Crystals that contain cadmium and their effective electron mass, band gap and volume per atom

For 7 crystals that contain cadmium, effective electron mass, band gap and volume per atom were calculated with VASP 6.6.1 at the PBEsol level, and the results are collected below.

| crystal | electron mass (mₑ) | band gap (eV) | volume per atom (Å³) |
|---|---|---|---|
| CaCdF4 (P4/mmm) | 0.497 | 4.096 | 13.22 |
| KCdCO3F (P-6m2) | 0.408 | 1.868 | 13.95 |
| Sc2Al3InCd3O12 (Cm) | 0.363 | 1.843 | 11.97 |
| MnCdAg2Cl6 (R3) | 0.292 | 1.377 | 22.31 |
| ScCdPS (R3m) | 0.248 | 1.758 | 25.00 |
| MgZn2CdO4 (P2/m) | 0.187 | 0.528 | 10.56 |
| Cd8TeSe4S3 (P3m1) | 0.072 | 0.639 | 27.57 |

Among these crystals, CaCdF4 has the largest band gap (4.096 eV) and MgZn2CdO4 the smallest (0.528 eV). Looking across the table, effective electron mass and band gap tend to rise together, although the trend is not strict. For MnCdAg2Cl6 and ScCdPS, things go the other way: MnCdAg2Cl6 leads in effective electron mass with 0.292 mₑ against 0.248 mₑ, but its band gap is smaller, at 1.377 eV compared with 1.758 eV.

Usually, PBEsol gives band gaps that are smaller than those measured.